The data cover 15 crystals of space group Fmm2. Their bulk modulus, shear modulus, mean nearest-neighbour distance and density were computed in UPET at the PET-OMat-S level.

```
crystal        bulk modulus (GPa)  shear modulus (GPa)  mean nearest-neighbour distance (Å)  density (g/cm³)
Al2GaInSb2As2                51.3                   29                                 2.58              4.7
Si4Ge3Sn                     66.7                   45                                 2.44              4.0
Co2Sn3Pb                     85.2                   45                                 2.76              9.8
Ga3InAs2N2                   85.8                   42                                 2.17              5.7
TiTaAl9Mo                   125.1                   90                                 2.69              5.0
Li6Zn2Ir6GeSn               132.5                   51                                 2.59             11.2
Si3Ge2C3                    147.8                  114                                 2.00              4.1
ZrTa3Si2                    182.3                  106                                 2.64             11.3
HfTa3Si2                    187.1                  105                                 2.63             12.9
W2MoSi4Ge2                  193.2                  144                                 2.62              9.4
TiTa3Si2                    194.1                  105                                 2.60             11.2
TaNbP2                      195.2                  123                                 2.54              8.7
Fe3NiB2                     221.1                  113                                 2.14              7.6
PtRh7                       252.6                   79                                 2.71             13.3
PtIr7                       321.0                   98                                 2.73             21.7
```

The density and the mean nearest-neighbour distance tend to rise together. Where the density is higher, the mean nearest-neighbour distance is mostly larger too. Li6Zn2Ir6GeSn and TiTaAl9Mo go against this tendency. Li6Zn2Ir6GeSn has the higher density of the two (11.2 g/cm³ against 5.0 g/cm³). Yet its mean nearest-neighbour distance is smaller (2.59 Å against 2.69 Å). Among these crystals, the mean nearest-neighbour distance is largest for Co2Sn3Pb (2.76 Å). It is smallest for Si3Ge2C3 (2.00 Å).